**Table of density and degree of spin polarisation near the Fermi level for crystals of space group Cmmm**

The data cover 10 crystals of space group Cmmm. Their density and degree of spin polarisation near the Fermi level were computed in VASP 6.6.1 at the PBEsol level.

| crystal | density (g/cm³) | degree of spin polarisation (%) |
|---|---|---|
| FePt3 | 18.553 | 34 |
| MnNi2Pt3Ru2 | 15.185 | 2 |
| Co3Pd | 10.141 | 76 |
| MnFe2Ni5 | 8.841 | 16 |
| HfTi2CrN4 | 8.299 | 18 |
| Mn3Zn4Ni | 8.027 | 45 |
| MnZn3 | 7.814 | 44 |
| TaVO4 | 7.538 | 89 |
| SrFe2O3 | 5.367 | 65 |
| MnCoF4 | 4.365 | 100 |

The largest value of the density is 18.553 g/cm³, for FePt3. The smallest is 4.365 g/cm³, for MnCoF4. As a rule, a higher density comes with a lower degree of spin polarisation near the Fermi level. The trend is clear but not strict. Co3Pd and MnZn3 go against this tendency. Co3Pd has the higher density of the two (10.141 g/cm³ against 7.814 g/cm³). Yet its degree of spin polarisation near the Fermi level is higher (76 % against 44 %). FePt3 and MnFe2Ni5 form one more exception. With 18.553 g/cm³, FePt3 has a higher density than MnFe2Ni5 with 8.841 g/cm³. Even so, FePt3 has a higher degree of spin polarisation near the Fermi level, at 34 % against 16 %.